Here we look at 6 crystals that contain sulfur. Their density, volume per atom and band gap were calculated with RPBE, using ABINIT, and are collected in the table. The mean atomic mass in the table is simply derived from the formula of each crystal.

```
crystal       structure  density (g/cm³)  volume per atom (Å³)  mean atomic mass (u)  band gap (eV)
Mg2SeS             P3m1              2.6                25.723                 39.91           2.84
CdS         zinc blende              4.4                27.103                 72.23           1.11
Zn3CdTe2S2        P-4m2              4.8                27.011                 78.48           0.79
NiS           NiAs type              5.4                13.843                 45.38           0.00
Ni2SeS            P-6m2              6.3                15.003                 57.10           0.00
LuAgSO            I-4m2              7.4                18.688                 82.72           0.00
```

Looking down the density column, the largest value belongs to LuAgSO (7.4 g/cm³) and the smallest to Mg2SeS (2.6 g/cm³). On the whole, the band gap decreases as the density increases.